For 7 point defects in crystals that contain iron, the table gives maximum atomic spin moment and density of states near the Fermi level as calculated with r2SCAN in GPAW 26.7.0.

```
crystal   crystal structure                               defect  max. spin moment of an atom (μB)  DOS within 0.4 eV of the Fermi level (states/eV per atom)
Fe9Co7                Pm-3m                             11.1% Ru                             3.105                                                      0.337
FeCo              CsCl type  Fe-on-Co antisite, cell of 32 atoms                             3.056                                                      0.356
GaFe3Ge2             P6/mmm     B interstitial, cell of 37 atoms                             2.375                                                      0.456
GaFe3            Cu3Au type           Zn-doped, cell of 32 atoms                             2.602                                                      0.490
TiFe2Sn             Heusler         Sn vacancy, cell of 31 atoms                             2.668                                                      0.571
FeGe                  P2_13           Sb-doped, cell of 32 atoms                             2.269                                                      0.632
ZrFe2           cubic Laves         Zr vacancy, cell of 23 atoms                             2.546                                                      0.635
```

The Zr vacancy in ZrFe2 has the highest density of states near the Fermi level, 0.635 states/eV per atom, and Fe9Co7 with 11.1% Ru the lowest, 0.337 states/eV per atom. The maximum atomic spin moment mostly falls as the density of states near the Fermi level rises: a higher density of states near the Fermi level tends to mean a smaller maximum atomic spin moment. One exception is the Sn vacancy in TiFe2Sn. Its density of states near the Fermi level is higher than that of the B interstitial in GaFe3Ge2, 0.571 states/eV per atom against 0.456 states/eV per atom, but its maximum atomic spin moment is larger, 2.668 μB against 2.375 μB.